## Results for crystals of space group C222: longitudinal speed of sound, transverse speed of sound and Young's modulus

For 11 crystals of space group C222, longitudinal speed of sound, transverse speed of sound and Young's modulus were calculated with PET-OMat-S using UPET 0.3.1. The results are given below.

```
crystal     longitudinal speed of sound (km/s)  transverse speed of sound (km/s)  Young's modulus (GPa)
Ti2NbVO8                                  7.43                               3.2                  118.5
ZrTaNb2Si8                                7.14                               4.3                  283.2
Zr3TaSi8                                  6.68                               4.1                  232.6
HfVMo2O8                                  6.07                               2.3                   88.4
HfTa2VO8                                  5.51                               2.7                  143.5
Hf8C5N                                    5.36                               3.1                  307.2
Al8Cu3Pt                                  4.89                               2.0                   58.4
V2Zn5Pt                                   4.44                               2.2                  115.0
NiCuSn8                                   3.00                               1.5                   46.2
NiAuSn8                                   2.96                               1.4                   42.4
NiAgSn8                                   2.87                               1.3                   33.8
```

The Young's modulus ranges from 33.8 GPa for NiAgSn8 to 307.2 GPa for Hf8C5N. Transverse speed of sound and Young's modulus tend to move together here. Crystals with a higher transverse speed of sound mostly show a higher Young's modulus. Compared with Hf8C5N, Zr3TaSi8 has a higher transverse speed of sound (4.1 km/s against 3.1 km/s) but a lower Young's modulus (232.6 GPa against 307.2 GPa), contrary to the tendency. The mean Young's modulus is 40.8 GPa among the 3 crystals that contain tin and 168.3 GPa among the rest.

Some of these crystals exist only on paper, and calculations of this kind cannot show whether all of them can be made.